### Computed values of maximum shift of a host atom, gap between filled and empty levels and outward shift of the neighbours: point defects in crystals that contain oxygen

The table lists maximum shift of a host atom, gap between filled and empty levels and outward shift of the neighbours for 13 point defects in crystals that contain oxygen, calculated with PBEsol in VASP.

```
crystal     crystal structure                                               defect  max. shift of a host atom (Å)  gap between filled and empty levels (eV)  mean outward shift of neighbours (Å)
MgZn3O4                  Amm2    Mg-on-Zn antisite (site 1 of 2), cell of 32 atoms                           0.01                                       1.2                                -0.009
ZrHfO4                 P2_1/m                  Hf-on-Zr antisite, cell of 24 atoms                           0.02                                       4.3                                -0.015
Zn2AlGa3O8               R-3m                  Zn-on-Ga antisite, cell of 28 atoms                           0.05                                       0.0                                 0.049
ZrO2                 P4_2/nmc                          O vacancy, cell of 23 atoms                           0.09                                       1.0                                -0.054
CaIn2O4                spinel                         Ca vacancy, cell of 27 atoms                           0.12                                       0.0                                 0.109
Ba2ZnMoO6               Fm-3m                  Zn-on-Mo antisite, cell of 40 atoms                           0.13                                       0.0                                 0.131
LaYTa2O8                   P2            O vacancy (site 2 of 4), cell of 23 atoms                           0.24                                       0.9                                -0.133
HfO2                 P4_2/nmc                         Hf vacancy, cell of 23 atoms                           0.27                                       0.1                                 0.065
PbGeO3       cubic perovskite                  Pb-on-Ge antisite, cell of 40 atoms                           0.28                                       0.2                                 0.143
MgTi2GeO6                  R3                         Ge vacancy, cell of 39 atoms                           0.36                                       1.1                                 0.080
Mg2GeSnO6                  R3                         Sn vacancy, cell of 39 atoms                           0.38                                       0.0                                 0.197
HfTiO4                     Pc  O vacancy (next to 2 Hf and 2 Ti), cell of 23 atoms                           0.47                                       0.6                                 0.018
SiO2                     C2/c            O vacancy (site 2 of 3), cell of 35 atoms                           0.56                                       5.4                                -0.334
```

Crystals with a larger outward shift of the neighbours tend to have a smaller gap between filled and empty levels. The tendency does not hold in every case. Compare the Pb-on-Ge antisite in PbGeO3 and the Zn-on-Ga antisite in Zn2AlGa3O8: the former has the larger outward shift of the neighbours (0.143 Å against 0.049 Å), but its gap between filled and empty levels is larger (0.2 eV against 0.0 eV). Across the table, the outward shift of the neighbours ranges from -0.334 Å for the O vacancy in SiO2 to 0.197 Å for the Sn vacancy in Mg2GeSnO6.